The maximum atomic spin moment, maximum shift of a host atom and gap between filled and empty levels given here for 11 nitrogen interstitials were calculated, with PBE as the method and VASP as the code.

| crystal | crystal structure | defect | max. spin moment of an atom (μB) | max. shift of a host atom (Å) | gap between filled and empty levels (eV) |
|---|---|---|---|---|---|
| SiGe2Sn3N8 | Imm2 | N interstitial, cell of 29 atoms | 0.359 | 0.473 | 0.00 |
| Sc3InN4 | I4/mmm | N interstitial, cell of 33 atoms | 0.236 | 0.602 | 0.00 |
| AlGa2N3 | P3m1 | N interstitial, cell of 37 atoms | 0.407 | 0.605 | 0.55 |
| AlGaIn2N4 | Pm | N interstitial, cell of 33 atoms | 0.307 | 0.623 | 0.00 |
| GaN | zinc blende | N interstitial, cell of 33 atoms | 0.359 | 0.646 | 0.00 |
| YSc2InN4 | Pmm2 | N interstitial, cell of 33 atoms | 0.196 | 0.655 | 0.00 |
| InAlN2 | P3m1 | N interstitial, cell of 37 atoms | 0.401 | 0.685 | 0.31 |
| TiO2 | P4_2/mnm | N interstitial, cell of 25 atoms | 0.409 | 0.686 | 0.83 |
| ZrO2 | P4_2/mnm | N interstitial, cell of 25 atoms | 0.441 | 0.723 | 1.22 |
| Al2GaInN4 | Pm | N interstitial, cell of 33 atoms | 0.433 | 0.763 | 0.30 |
| Si2GeN4 | I-42d | N interstitial, cell of 29 atoms | 0.324 | 0.907 | 0.25 |

The maximum atomic spin moment barely separates the N interstitial in ZrO2 and the N interstitial in Al2GaInN4, at 0.441 μB and 0.433 μB. The gap between filled and empty levels does: 1.22 eV against 0.30 eV. The maximum atomic spin moment and the gap between filled and empty levels broadly follow each other in this table: where one is larger, the other is mostly larger. An example that does not fit is the N interstitial in Al2GaInN4, whose maximum atomic spin moment (0.433 μB) is larger than that of the N interstitial in AlGa2N3 (0.407 μB), although its gap between filled and empty levels (0.30 eV) is smaller than that of the N interstitial in AlGa2N3 (0.55 eV). For the 5 entries that contain indium, the gap between filled and empty levels averages 0.12 eV. The remaining entries average 0.47 eV.